Mean nearest-neighbour distance and surface energy of films with (110) faces

Below are the mean nearest-neighbour distance and surface energy of 10 films with (110) faces. They were calculated with UPET 0.3.1, using PET-OMAD-S.

| crystal | crystal structure | film | mean nearest-neighbour distance (Å) | surface energy (J/m²) |
|---|---|---|---|---|
| W(110) | bcc | 13.5 Å | 2.687 | 3.48 |
| Mo(110) | bcc | 15.7 Å | 2.666 | 2.99 |
| TiPtGe(110) | half-Heusler | 10.4 Å | 2.514 | 2.01 |
| Sc2Si2O7(110) | C2/m | 15.2 Å | 1.711 | 0.95 |
| YScInN3(110) | I4mm | 9.4 Å | 2.235 | 0.94 |
| ZnCdO2(110) | P4/mmm | 4.5 Å | 2.135 | 0.52 |
| PbSe(110) | rock salt | 13.2 Å | 2.884 | 0.37 |
| InCuSe2(110) | I-42d | 4.2 Å | 2.412 | 0.34 |
| CdTe(110) | zinc blende | 4.7 Å | 2.744 | 0.22 |
| CuBr(110) | zinc blende | 15.8 Å | 2.373 | -0.03 |

W(110) had the highest surface energy in the table (3.48 J/m²), and CuBr(110) had the lowest surface energy (-0.03 J/m²). No clear relation between mean nearest-neighbour distance and surface energy was seen in this table.